The table contains 8 crystals of space group P6_3mc together with their minimum direct gaps, which were calculated with LDA in CP2K. The crystal structures used here had been relaxed beforehand with r2SCAN. The column with the mean atomic mass was added from the formulas and was not an output of the calculations.

```
crystal  minimum direct gap (eV)  mean atomic mass (u)
Al2BN3                      4.78                    18
ZnS                         1.88                    49
Sc2BN3                      2.56                    24
ZrSiC2                      0.81                    36
In2BN3                      0.46                    47
MgS                         3.03                    28
ZnTe                        1.16                    96
CdHClO                      2.19                    41
```

Crystals with a higher mean atomic mass tended to have a smaller minimum direct gap. ZnS and ZrSiC2 went against this. With 49 u, ZnS had a higher mean atomic mass than ZrSiC2, which had 36 u. Even so, the minimum direct gap of ZnS, 1.88 eV, was larger than that of ZrSiC2, 0.81 eV. A second departure from the tendency appeared for ZnTe against In2BN3. The higher mean atomic mass belonged to ZnTe (96 u, compared with 47 u for In2BN3), but the minimum direct gap we calculated for ZnTe (1.16 eV) is larger than that for In2BN3 (0.46 eV). Al2BN3 came out with the largest minimum direct gap, 4.78 eV, and In2BN3 with the smallest minimum direct gap, 0.46 eV.